A computational survey of ionisation energy and minimum direct gap in films with (001) faces

We report the ionisation energy and minimum direct gap of 11 films with (001) faces, calculated at the r2SCAN level with VASP 6.6.1.

\begin{tabular}{lrrrr}
\hline
crystal & crystal structure & film & ionisation energy (eV) & minimum direct gap (eV) \\
\hline
Li4HN(001) & I4\_1/a & 4.9 Å & 2.55 & 1.36 \\
NaSb(001) & P2\_1/c & 5.5 Å & 3.68 & 1.46 \\
ZrTiO4(001) & P2\_1 & 10.2 Å & 4.22 & 3.01 \\
PbS(001) & rock salt & 11.9 Å & 4.64 & 1.77 \\
Th2CeO6(001) & Immm & 11.7 Å & 4.65 & 1.94 \\
GeSn(001) & Pmma & 6.2 Å, H-capped & 5.08 & 0.90 \\
Si(001) & diamond & 9.5 Å, H-capped & 5.26 & 1.53 \\
AgCl(001) & rock salt & 5.5 Å & 6.00 & 2.74 \\
NbInO4(001) & P2/c & 7.7 Å & 6.86 & 3.13 \\
YNbO4(001) & P2/c & 5.3 Å & 7.55 & 4.59 \\
LuVO4(001) & I4\_1/a & 5.5 Å & 7.78 & 3.35 \\
\hline
\end{tabular}

On the whole, the data show a positive tendency, with a larger minimum direct gap mostly found alongside a higher ionisation energy. Si(001) and ZrTiO4(001) run counter to this tendency. The ionisation energy of Si(001) (5.26 eV) exceeds that of ZrTiO4(001) (4.22 eV), whereas the minimum direct gap of Si(001) (1.53 eV) is smaller than that of ZrTiO4(001) (3.01 eV).